Table of net spin moment per atom, formation energy and degree of spin polarisation near the Fermi level for crystals that contain hafnium

The table lists the net spin moment per atom, formation energy and degree of spin polarisation near the Fermi level of 7 crystals that contain hafnium. All values were calculated with PBE in VASP 6.6.1.

```
crystal    structure  net moment per atom (μB)  formation energy (eV/atom)  degree of spin polarisation (%)
HfV2O6         P-3m1                       0.2                     −2.4889                           100.00
KHf2RuO6        C2/m                       0.1                     −2.3974                            99.43
KHf2TiO6       Fm-3m                       0.1                     −2.5265                            94.09
SrHfFe2O6     P4/mmm                       0.4                     −1.9417                            60.04
HfCo2Pt2      I4/mmm                       0.7                     −0.3763                            49.41
Hf3V2N5         R-3m                       0.1                     −1.3979                            21.38
HfCr2N3       I4/mmm                       0.9                     −0.8626                            18.88
```

The net spin moment per atom and the formation energy tend to rise together. This holds for most, though not necessarily all, entries. An exception appears with HfV2O6 and Hf3V2N5. With 0.2 μB, HfV2O6 has the larger net spin moment per atom, while Hf3V2N5 has 0.1 μB. The formation energy of HfV2O6, −2.4889 eV/atom, is lower than the −1.3979 eV/atom of Hf3V2N5.